Table of band gap on the k-point mesh and net spin moment per atom for 12 crystals that contain oxygen. The calculations were done in VASP 6.6.1 with PBE+U. Gaps under 0.1 eV are given as zero.

```
crystal      structure  gap on the k-point mesh (eV)  net moment per atom (μB)
Ca4Ni9O17           C2                           0.0                     0.467
V3PbO4F6         Fm-3m                           0.0                     0.214
Sr2MnO3F        P4/nmm                           0.0                     0.571
ScCrAgO4          Imma                           0.0                     0.286
Mn2Cr2CuO8        Cmce                           0.0                     0.846
CrCd3RhO6         R-3c                           0.1                     0.000
Cr2Cu2Bi2O9     P2_1/c                           0.6                     0.000
Mg6MnCoO8       P4/mmm                           0.9                     0.125
K2CrSiO5          Pmmn                           1.2                     0.222
K2Fe3O4           C2/c                           1.3                     0.000
Sr2FeSi2O7     P-42_1m                           2.9                     0.000
VCd2PO7           P2_1                           2.9                     0.000
```

Roughly speaking, net spin moment per atom runs against band gap on the k-point mesh: a larger band gap on the k-point mesh mostly goes with a smaller net spin moment per atom. Not every pair follows it. For K2CrSiO5 the band gap on the k-point mesh is 1.2 eV and for CrCd3RhO6 it is 0.1 eV, but the net spin moment per atom of K2CrSiO5 (0.222 μB) is larger than that of CrCd3RhO6 (0.000 μB). Splitting the table: the 3 crystals that contain manganese average 0.514 μB in net spin moment per atom, the rest 0.132 μB.